Each row of the table is one of 7 crystals with the rock-salt structure. The columns give the degree of spin polarisation near the Fermi level, density of states near the Fermi level and maximum atomic spin moment. All entries were obtained with PBE in FLEUR. Structures were not relaxed in this step. They had been relaxed beforehand with LDA.

```
crystal  degree of spin polarisation (%)  DOS within 0.2 eV of the Fermi level (states/eV per atom)  max. spin moment of an atom (μB)
FeO                                 78.3                                                       0.64                              3.55
MnSe                                29.6                                                       0.65                              3.77
CoO                                 67.6                                                       1.93                              2.13
TbAs                                97.2                                                       4.68                              5.95
SmBi                                89.2                                                       5.81                              5.48
DyAs                                97.9                                                       7.40                              4.85
ErAs                                95.8                                                       7.95                              2.64
```

In most pairs of crystals, the one with the higher degree of spin polarisation near the Fermi level also has the higher density of states near the Fermi level. An exception appears with FeO and MnSe. With 78.3 %, FeO has the higher degree of spin polarisation near the Fermi level, while MnSe has 29.6 %. The density of states near the Fermi level of FeO, 0.64 states/eV per atom, is lower than the 0.65 states/eV per atom of MnSe. Taken together, the 3 crystals that contain arsenic average 6.68 states/eV per atom in density of states near the Fermi level. The remaining crystals average 2.26 states/eV per atom. The degree of spin polarisation near the Fermi level is almost equal for TbAs and ErAs, at 97.2 % and 95.8 %. The density of states near the Fermi level is not. It is 4.68 states/eV per atom for TbAs and 7.95 states/eV per atom for ErAs. ErAs has the highest density of states near the Fermi level of the table, 7.95 states/eV per atom. FeO has the lowest, 0.64 states/eV per atom.